**Crystals of space group I-4m2: mean nearest-neighbour distance, density and formation energy**

For 8 crystals of space group I-4m2, the table gives the mean nearest-neighbour distance, density and formation energy calculated with PBE in VASP. Mean atomic masses in the table follow from the formulas and are not results of the calculations.

| crystal | mean nearest-neighbour distance (Å) | density (g/cm³) | formation energy (eV/atom) | mean atomic mass (u) |
|---|---|---|---|---|
| CsRbHgPdI6 | 2.9992 | 4.837 | -0.88 | 129 |
| Li2InFeO4 | 2.0863 | 4.982 | -1.62 | 31 |
| Cd5Se3S2 | 2.6222 | 5.068 | -0.62 | 86 |
| Cd4TeSeS2 | 2.7487 | 6.326 | -0.40 | 90 |
| BaFeAgAs2 | 2.7513 | 6.458 | -0.44 | 90 |
| BaCuRuAs2 | 2.6570 | 6.891 | -0.49 | 90 |
| Tl5BiSb4 | 2.9531 | 7.142 | 0.15 | 172 |
| FeCoPd2 | 2.6734 | 10.026 | 0.01 | 82 |

Crystals with a higher mean atomic mass mostly have a larger mean nearest-neighbour distance as well. Not every pair follows this. For Cd5Se3S2, the mean atomic mass is higher than for FeCoPd2 (86 u against 82 u), but the mean nearest-neighbour distance is smaller (2.6222 Å against 2.6734 Å). With 2.9992 Å, CsRbHgPdI6 has the largest mean nearest-neighbour distance listed, while Li2InFeO4 has the smallest at 2.0863 Å.